The following table summarizes the density of states near the Fermi level, work function, surface energy and mean nearest-neighbour distance calculated for 18 films with (100) faces, where every calculation used r2SCAN in the unnamed plane-wave code.

| crystal | crystal structure | film | DOS within 0.2 eV of the Fermi level (states/eV per atom) | work function (eV) | surface energy (J/m²) | mean nearest-neighbour distance (Å) |
|---|---|---|---|---|---|---|
| LuNi2B2C(100) | I4/mmm | 5.2 Å | 0.54 | 4.2 | 2.548 | 1.8151 |
| LiTiO2(100) | I4_1/amd | 10.2 Å | 0.35 | 1.9 | 1.180 | 1.9825 |
| Ca2CuO3(100) | Immm | 8.1 Å | 0.23 | 3.4 | 1.680 | 2.0023 |
| TaNb3V2C6(100) | C2/m | 4.6 Å | 0.63 | 4.2 | 3.243 | 2.0899 |
| Ta2Mo2CN(100) | I-4m2 | 8.7 Å | 0.70 | 4.0 | 2.168 | 2.1020 |
| NiPdSi2(100) | Pmn2_1 | 10.2 Å | 0.36 | 4.7 | 1.641 | 2.2954 |
| VNi2(100) | Immm | 7.5 Å | 0.98 | 4.4 | 2.862 | 2.3845 |
| ZrTaIr2Si2(100) | Pmn2_1 | 7.8 Å | 0.62 | 4.6 | 2.788 | 2.4488 |
| LaCu2Si2(100) | I4/mmm | 4.2 Å | 0.38 | 3.7 | 1.488 | 2.4667 |
| Al2Cu(100) | I4/mcm | 6.1 Å | 0.41 | 4.7 | 1.417 | 2.4855 |
| Ta2Ni3(100) | P4/nmm | 7.8 Å | 0.90 | 4.1 | 3.147 | 2.4941 |
| Al3Ru4Mo(100) | I4/mmm | 8.5 Å | 0.66 | 4.9 | 2.629 | 2.5377 |
| TiTaSi2Ge2(100) | C2 | 10.6 Å | 0.45 | 4.3 | 1.788 | 2.5614 |
| Zn3Ru(100) | I4/mmm | 5.6 Å | 0.78 | 4.5 | 1.859 | 2.5738 |
| TaNb4Ru5(100) | C2/m | 6.6 Å | 0.81 | 4.1 | 2.591 | 2.5860 |
| RuSn2(100) | I4/mcm | 12.7 Å | 0.68 | 4.4 | 1.143 | 2.6911 |
| TaAl3(100) | I4/mmm | 11.5 Å | 0.37 | 4.4 | 2.161 | 2.6965 |
| Ta8Pd(100) | I4/mmm | 9.6 Å | 0.99 | 3.8 | 3.298 | 2.7663 |

A higher surface energy is mostly found in crystals whose density of states near the Fermi level is also higher. Not all pairs follow the trend. For RuSn2(100), the density of states near the Fermi level is higher than for TaAl3(100) (0.68 states/eV per atom against 0.37 states/eV per atom), while the surface energy of RuSn2(100) (1.143 J/m²) is lower than that of TaAl3(100) (2.161 J/m²). A further exception concerns Zn3Ru(100) and ZrTaIr2Si2(100): although Zn3Ru(100) has the higher density of states near the Fermi level (0.78 states/eV per atom against 0.62 states/eV per atom), its surface energy of 1.859 J/m² is lower than the 2.788 J/m² found for ZrTaIr2Si2(100). A mean surface energy of 1.528 J/m² is found for the 3 crystals that contain copper, against 2.336 J/m² for the remaining crystals.